**Table of transverse speed of sound, elastic constant C44, elastic constant C13 and elastic constant C12 for crystals of space group P-3m1**

With EAM in LAMMPS, the transverse speed of sound, elastic constant C44, elastic constant C13 and elastic constant C12 were calculated for 11 crystals of space group P-3m1, and the table collects the results.

```
crystal	transverse speed of sound (km/s)	C44 (GPa)	C13 (GPa)	C12 (GPa)
TiAl5	2.77	14	47	65.68
Al3Cu	2.74	24	58	78.84
Fe8CoNi3	2.19	37	67	100.47
Ag5Pt	1.72	29	78	102.94
Ni2Pd	2.32	47	92	108.38
Fe8Ni3Pt	2.01	38	76	108.94
Fe3Co2Ni	2.67	53	87	120.94
FeMo2	3.24	93	129	132.88
Fe3Co2Pd	2.62	54	110	137.46
Co5Pd	2.54	58	126	157.21
Fe3Co2Pt	2.63	69	139	170.59
```

No crystal in the table exceeds the elastic constant C13 of Fe3Co2Pt (139 GPa), and none falls below that of TiAl5 (47 GPa). The elastic constant C13 and the elastic constant C44 tend to increase together across the table. The tendency does not hold for Ag5Pt and Fe8CoNi3: the elastic constant C13 of Ag5Pt is higher (78 GPa against 67 GPa), but its elastic constant C44, 29 GPa, is lower than that of Fe8CoNi3, 37 GPa. Along the series Fe3Co2Ni 87 GPa, Fe3Co2Pd 110 GPa, Fe3Co2Pt 139 GPa, in which one element moves down its group, the elastic constant C13 rises at every step.